## Density, mean nearest-neighbour distance and formation energy for a set of crystals of three elements

Each row gives the calculated density, mean nearest-neighbour distance and formation energy of one of 10 crystals of three elements (PBEsol, GPAW).

<table>
<tr><th>crystal</th><th>structure</th><th>density (g/cm³)</th><th>mean nearest-neighbour distance (Å)</th><th>formation energy (eV/atom)</th></tr>
<tr><td>AgGeF6</td><td>P-1</td><td>4.579</td><td>1.86</td><td>-1.8996</td></tr>
<tr><td>HfTiO4</td><td>R-3m</td><td>8.085</td><td>2.09</td><td>-3.1577</td></tr>
<tr><td>Y2Sc5N7</td><td>C2/m</td><td>4.936</td><td>2.23</td><td>-1.9721</td></tr>
<tr><td>NaVS3</td><td>R3c</td><td>2.984</td><td>2.27</td><td>-0.7542</td></tr>
<tr><td>Ti6SeS5</td><td>P-6m2</td><td>4.973</td><td>2.46</td><td>-1.5269</td></tr>
<tr><td>ZrHfS4</td><td>R-3m</td><td>6.023</td><td>2.53</td><td>-1.3768</td></tr>
<tr><td>ZrTiSi2</td><td>Pmmn</td><td>5.006</td><td>2.61</td><td>-0.6396</td></tr>
<tr><td>ZrWSe4</td><td>P4/mmm</td><td>7.807</td><td>2.70</td><td>-0.3806</td></tr>
<tr><td>K4ZnAs2</td><td>C222_1</td><td>2.703</td><td>2.91</td><td>-0.4081</td></tr>
<tr><td>ZrHfPb4</td><td>P-1</td><td>12.466</td><td>3.06</td><td>-0.0557</td></tr>
</table>

- The highest formation energy belongs to ZrHfPb4 (-0.0557 eV/atom), the lowest to HfTiO4 (-3.1577 eV/atom).
- Broadly, mean nearest-neighbour distance and formation energy rise together, so a larger mean nearest-neighbour distance usually means a higher formation energy.
- Compare HfTiO4 and AgGeF6: the mean nearest-neighbour distance is 2.09 Å against 1.86 Å, so larger for HfTiO4, but the formation energy of HfTiO4, -3.1577 eV/atom, is lower than the -1.8996 eV/atom of AgGeF6.
- For the 4 crystals that contain zirconium, the formation energy averages -0.6132 eV/atom. For the others it averages -1.6198 eV/atom.